# Calculated formation energy and net spin moment per atom for crystals of space group F-43m that contain indium

This table covers 9 crystals of space group F-43m that contain indium. Listed are formation energy and net spin moment per atom, calculated at the PBE level with VASP.

```
crystal,formation energy (eV/atom),net moment per atom (μB)
ZnIn4CuO8,-1.33,0.1
La4InCo,-0.26,0.0
InCoNi21Si6,-0.23,0.1
InNi22B6,-0.23,0.0
Y4MnIn,-0.15,0.3
InCo12Ni10Si6,-0.14,0.6
La4CrIn,-0.02,0.4
InCo22C6,0.10,0.8
MnInNiSn,0.33,1.0
```

Crystals with a larger net spin moment per atom mostly have a higher formation energy as well. The tendency does not hold for ZnIn4CuO8 and InNi22B6. With net spin moment per atom values of 0.1 μB and 0.0 μB, the formation energy of ZnIn4CuO8 is lower: -1.33 eV/atom against -0.23 eV/atom.